### Calculated mean nearest-neighbour distance and Fermi velocity of crystals that contain aluminium

Values of mean nearest-neighbour distance and Fermi velocity are given for 10 crystals that contain aluminium. All were obtained from BEEF-vdW calculations performed with VASP.

| crystal | mean nearest-neighbour distance (Å) | mean Fermi velocity (×10⁵ m/s) |
|---|---|---|
| AlGaIr2 (P4/mmm) | 2.63 | 3.4 |
| TiNbAlW (P4mm) | 2.77 | 2.7 |
| AlCuPd2 (Heusler) | 2.65 | 7.4 |
| TiTaAlW (P4mm) | 2.77 | 2.8 |
| TiAlWMo (P4mm) | 2.73 | 2.8 |
| TaAl3 (I4/mmm) | 2.73 | 3.2 |
| AlTe (rock salt) | 2.95 | 9.4 |
| La2AlSi (Amm2) | 2.89 | 2.4 |
| TiAl3 (Cu3Au type) | 2.81 | 5.1 |
| AlGaCo2 (P4/mmm) | 2.48 | 2.3 |

The mean nearest-neighbour distance ranges from 2.48 Å for AlGaCo2 to 2.95 Å for AlTe. The Fermi velocity does not vary in any consistent way with the mean nearest-neighbour distance among these crystals.